For 18 crystals that contain oxygen, the band gap, formation energy and volume per atom given below were obtained from PBEsol calculations performed in Quantum ESPRESSO 7.5.

| crystal | band gap (eV) | formation energy (eV/atom) | volume per atom (Å³) |
|---|---|---|---|
| KTlSeO (Pmm2) | 0.000 | -0.710 | 27.03 |
| Ge3Se4O2 (P1) | 1.288 | -0.593 | 22.47 |
| Zr2HfTiS2O6 (C2) | 1.325 | -2.704 | 16.33 |
| Ca2HfO4 (I4/mmm) | 3.522 | -3.223 | 14.02 |
| WMoO6 (P4mm) | 0.168 | -2.080 | 13.94 |
| ZrNbPb2O6 (P4mm) | 0.000 | -2.279 | 13.87 |
| TaNbO5 (Cm) | 2.076 | -2.806 | 13.83 |
| Sc2ZrO5 (Cmc2_1) | 4.399 | -3.601 | 13.33 |
| HfTiPb2O6 (Amm2) | 2.264 | -2.493 | 13.31 |
| KLiNb2O6 (R3) | 2.742 | -2.572 | 12.36 |
| Ag2CO3 (P2_1/m) | 0.462 | -0.770 | 12.33 |
| Cd2Re2O7 (Fd-3m) | 0.000 | -1.397 | 12.20 |
| HfWO5 (C2) | 2.518 | -2.739 | 12.09 |
| Sr3V2O7 (I4/mmm) | 0.000 | -2.892 | 12.07 |
| YVO4 (I4_1/a) | 2.803 | -3.091 | 11.58 |
| HfZn2SnO6 (R3) | 2.652 | -2.158 | 11.42 |
| ZnBeO2 (I-42d) | 2.734 | -2.115 | 8.98 |
| LiNiO2 (P4/mmm) | 0.000 | -1.201 | 7.70 |

KTlSeO has the largest volume per atom in the table (27.03 Å³), and LiNiO2 the smallest volume per atom (7.70 Å³). No clear relation between volume per atom and band gap is apparent in this table. Measured band gaps are usually larger than those obtained with PBEsol.